# Bismuth-doped crystals and their distance to the site's neighbours and change in volume per atom

So what we're looking at is distance to the site's neighbours and change in volume per atom for 13 bismuth-doped crystals, all calculated with SevenNet-l3i5 in SevenNet 0.13.0.

```
crystal     crystal structure                      defect  mean distance to neighbours (Å)  change in volume (%)
TiSn3SeS7                  Cm  Bi-doped, cell of 24 atoms                             2.76                 2.096
CdSnO3                   Pnma  Bi-doped, cell of 40 atoms                             2.23                 2.086
Ti                     P6/mmm  Bi-doped, cell of 36 atoms                             2.95                 1.908
AlNi                CsCl type  Bi-doped, cell of 32 atoms                             2.72                 5.272
ZnCu2SiSe4                I-4  Bi-doped, cell of 32 atoms                             2.75                 3.617
Si7Ge                    Amm2  Bi-doped, cell of 32 atoms                             2.65                 2.191
ZrHfN2                  P-3m1  Bi-doped, cell of 32 atoms                             2.51                 2.350
Si3Ge3SnC                  Cm  Bi-doped, cell of 32 atoms                             2.60                 0.811
SiGe              zinc blende  Bi-doped, cell of 32 atoms                             2.68                 2.402
MgZnO2                   P3m1  Bi-doped, cell of 36 atoms                             2.28                 3.462
Ge                      Pm-3m  Bi-doped, cell of 32 atoms                             2.91                 3.370
Si                    diamond  Bi-doped, cell of 32 atoms                             2.66                 2.637
Ge3N4                  P6_3/m  Bi-doped, cell of 28 atoms                             2.13                 3.742
```

So here the change in volume per atom doesn't follow the distance to the site's neighbours in any obvious way. The 3 crystals that contain tin have a mean change in volume per atom of 1.664 %, and the rest have one of 3.095 %. Among these crystals, Bi-doped AlNi has the largest change in volume per atom, 5.272 %, while Bi-doped Si3Ge3SnC has the smallest, 0.811 %.